### Computed minimum direct gap and ionisation energy of films with (101) faces

The table lists 7 films with (101) faces together with their minimum direct gap and ionisation energy, calculated with r2SCAN in VASP. Before these calculations, the structures were relaxed with PBE.

```
crystal        crystal structure    film  minimum direct gap (eV)  ionisation energy (eV)
BaRu2As2(101)             I4/mmm   4.0 Å                     0.22                    4.32
PtS(101)                P4_2/mmc  18.3 Å                     0.61                    5.66
Bi2TeO2(101)              I4/mmm   3.8 Å                     1.60                    4.84
Bi2SeO2(101)              I4/mmm  11.2 Å                     1.87                    4.76
Bi2SO2(101)               I4/mmm  11.1 Å                     2.11                    5.00
TiO2(101)                 rutile  12.5 Å                     2.31                    6.93
HfO2(101)               P4_2/nmc  11.9 Å                     4.78                    7.09
```

The largest minimum direct gap in the table belongs to HfO2(101), with 4.78 eV, and the smallest to BaRu2As2(101), with 0.22 eV. Crystals with a higher ionisation energy tend to have a larger minimum direct gap as well. A counterexample is provided by PtS(101) and Bi2SeO2(101). The ionisation energy is 5.66 eV for PtS(101) and 4.76 eV for Bi2SeO2(101), so that of PtS(101) is higher. The minimum direct gap is 0.61 eV for PtS(101) and 1.87 eV for Bi2SeO2(101), so that of PtS(101) is smaller.